## Substitution energy and maximum gap near the Fermi level across point defects in crystals that contain sulfur

For 11 point defects in crystals that contain sulfur we have calculated the substitution energy and maximum gap near the Fermi level with PBEsol, using the unnamed plane-wave code, and the results are collected in the following table.

| crystal | crystal structure | defect | substitution energy (eV) | max. gap near the Fermi level (eV) |
|---|---|---|---|---|
| Cu2ZnSnS4 | I-42m | Zr-doped, cell of 32 atoms | -2.533 | 0.26 |
| CuSbS2 | Pnma | Ga-doped, cell of 32 atoms | -0.381 | 0.61 |
| Cd5TeSeS3 | R3m | I-doped, cell of 40 atoms | 0.155 | 0.32 |
| Cd4Te3S | Pmm2 | Al-doped, cell of 32 atoms | 0.531 | 0.55 |
| InBiS3 | – | Sn-doped, sheet, cell of 35 atoms | 0.717 | 0.95 |
| NaCrS2 | R-3m | I-doped, cell of 28 atoms | 1.717 | 0.82 |
| ZnS | zinc blende | Cr-doped, cell of 32 atoms | 1.803 | 0.85 |
| Mg2Zn3S5 | R3m | Li-doped, cell of 40 atoms | 1.886 | 2.31 |
| Ga2S3 | Cc | As-doped, cell of 40 atoms | 1.966 | 1.53 |
| Zn3HgS4 | Pm | P-doped, +2% biaxial strain in the (010) plane, cell of 32 atoms | 2.255 | 0.94 |
| Mg2ZnCd2S5 | Imm2 | As-doped, cell of 30 atoms | 3.032 | 1.20 |

Of the crystals in the table, Li-doped Mg2Zn3S5 has the largest maximum gap near the Fermi level, 2.31 eV, and Zr-doped Cu2ZnSnS4 the smallest, 0.26 eV. The table suggests that the maximum gap near the Fermi level generally follows the substitution energy: crystals whose substitution energy is higher mostly have a maximum gap near the Fermi level that is larger too. Looking closely, Cr-doped ZnS and Sn-doped InBiS3 do not fit the pattern. The substitution energy is 1.803 eV for Cr-doped ZnS and 0.717 eV for Sn-doped InBiS3, while the maximum gap near the Fermi level is 0.85 eV for Cr-doped ZnS and 0.95 eV for Sn-doped InBiS3, so the maximum gap near the Fermi level of Cr-doped ZnS is smaller. The defect energies are for neutral defects, with atoms exchanged with the pure elements.